Worked example: electron affinity, band gap and ionisation energy of single layers that contain selenium

Consider the 9 single layers that contain selenium in the table below, whose electron affinity, band gap and ionisation energy have been obtained from PBE+rVV10L calculations run in VASP. The crystal structures used here had been relaxed beforehand with another method, PBE+D3(BJ).

```
crystal,electron affinity (eV),band gap (eV),ionisation energy (eV)
As2Se3,4.407,0.757,5.163
Sb2Se3,4.405,0.782,5.187
HfSe2,4.990,0.496,5.486
ZrSe2,5.171,0.357,5.527
PtSe2,4.361,1.321,5.681
PtSeS,4.441,1.468,5.909
Bi2Se3,5.032,0.918,5.950
SnSe2,5.226,0.750,5.977
Al2SeS,3.986,2.049,6.035
```

Of all the crystals in the table, SnSe2 has the largest electron affinity, 5.226 eV, and Al2SeS the smallest, 3.986 eV. There is a general tendency for the band gap to be smaller in crystals whose electron affinity is larger, even if not every pair follows it. PtSeS and Sb2Se3 go against this tendency. PtSeS has the larger electron affinity (4.441 eV against 4.405 eV), yet its band gap is larger: 1.468 eV against 0.782 eV. The crystals As2Se3 and PtSeS have nearly the same electron affinity, 4.407 eV and 4.441 eV, yet their band gap differs clearly: 0.757 eV against 1.468 eV.